For 12 crystals of three elements, the density of states near the Fermi level, maximum zone-centre phonon frequency without LO shift and density were calculated with PBEsol using VASP 6.6.1, and the results are given in the following table.

```
crystal   structure  DOS within 0.2 eV of the Fermi level (states/eV per atom)  max. phonon at Γ, no LO shift (cm⁻¹)  density (g/cm³)
PdPtSi        I-4m2                                                        0.4                                 335.1            12.03
CuPtO2         R-3m                                                        0.8                                 612.7            11.07
HfNb2C3       P-3m1                                                        0.3                                 638.0             9.74
ZrPtSi2      Pmc2_1                                                        0.5                                 364.1             8.78
ZrGaNi2     Heusler                                                        0.8                                 225.3             8.42
VMoC            R3m                                                        0.8                                 697.3             7.65
ZrNb2C     P6_3/mmc                                                        1.0                                 636.4             7.52
MgSc2Tl     Heusler                                                        1.0                                 250.2             6.02
ZrTi2N         Cmmm                                                        0.4                                 651.5             5.67
B4BiP3         Amm2                                                        0.0                                 796.8             5.32
CaCu2Si2     I4/mmm                                                        0.3                                 406.1             4.70
SrMg2In      P4/mmm                                                        0.5                                 215.8             3.67
```

The density of states near the Fermi level and the density did not appear to be related in any clear way for these crystals. No crystal in the table exceeded PdPtSi in density (12.03 g/cm³), and none fell below SrMg2In (3.67 g/cm³).